Point defects in crystals that contain tellurium: maximum gap near the Fermi level, distance to the site's neighbours and change in volume per atom

Here we compare 14 point defects in crystals that contain tellurium by their maximum gap near the Fermi level, distance to the site's neighbours and change in volume per atom. All values come from calculations with PBE+D3(BJ) in VASP 6.6.1.

| crystal | crystal structure | defect | max. gap near the Fermi level (eV) | mean distance to neighbours (Å) | change in volume (%) |
|---|---|---|---|---|---|
| BiSb3Te6 | R3m | P-doped, cell of 30 atoms | 0.20 | 2.66 | -2.3 |
| W3MoTe4Se4 | P3m1 | P-doped, cell of 36 atoms | 0.22 | 2.43 | -1.0 |
| Bi2Te2Se | P2/m | 12.5% I | 0.23 | 3.33 | 1.4 |
| Sb2TeSe2 | R-3m | Pb-doped, cell of 35 atoms | 0.24 | 3.10 | 0.4 |
| Ga3InTeSe3 | P3m1 | Al-doped, cell of 32 atoms | 0.27 | 2.47 | -0.1 |
| Bi2Te3 | R-3m | 25% Pb | 0.27 | 3.19 | -1.1 |
| WMoTeS3 | P3m1 | 8.33% Cl | 0.29 | 2.53 | 0.1 |
| W2TeS3 | P3m1 | Br-doped, cell of 24 atoms | 0.33 | 2.65 | 1.2 |
| MoTeS | P6_3mc | W-doped, cell of 24 atoms | 0.39 | 2.57 | 0.1 |
| Mo2TeSe3 | P3m1 | 5.56% Cl | 0.49 | 2.48 | -0.6 |
| Sb2Te2S | R3m | As-doped, cell of 35 atoms | 0.50 | 2.97 | -1.5 |
| Al2Te3 | R3 | 6.25% Mg | 0.62 | 2.81 | -0.3 |
| YBiTe3 | R3m | 8.33% I, +0.8% biaxial strain in the (0001) plane | 0.74 | 3.36 | 0.7 |
| MgCd5Te3S3 | Pm | 20% Al | 0.85 | 2.58 | -0.3 |

We find no clear pattern between the maximum gap near the Fermi level and the distance to the site's neighbours in these crystals. Of all entries, MgCd5Te3S3 with 20% Al has the largest maximum gap near the Fermi level, at 0.85 eV, and P-doped BiSb3Te6 the smallest maximum gap near the Fermi level, at 0.20 eV.